**Data set: in-plane Young's modulus and mean nearest-neighbour distance of sheets that contain oxygen**

What follows is a table of in-plane Young's modulus and mean nearest-neighbour distance for 10 sheets that contain oxygen, computed with SevenNet at the SevenNet-l3i5 level.

```
crystal	in-plane Young's modulus (N/m)	mean nearest-neighbour distance (Å)
Ba5SnO6	19.8	2.41
Sr5SnO6	25.1	2.31
SnPb5O6	18.6	2.29
PbO2	59.5	2.24
Cd5SnO6	27.9	2.20
SnO2	103.7	2.13
HfO2	141.8	2.11
GaInO2	59.8	2.06
PtO2	127.2	2.06
IrO2	108.3	2.02
```

The mean nearest-neighbour distance ranges from 2.02 Å for IrO2 up to 2.41 Å for Ba5SnO6. As a rule, though not without exceptions, the crystals whose in-plane Young's modulus is higher are those whose mean nearest-neighbour distance is smaller. One departure from this trend is HfO2: its in-plane Young's modulus of 141.8 N/m is higher than that of IrO2 (108.3 N/m), yet its mean nearest-neighbour distance, 2.11 Å, is larger than the 2.02 Å of IrO2.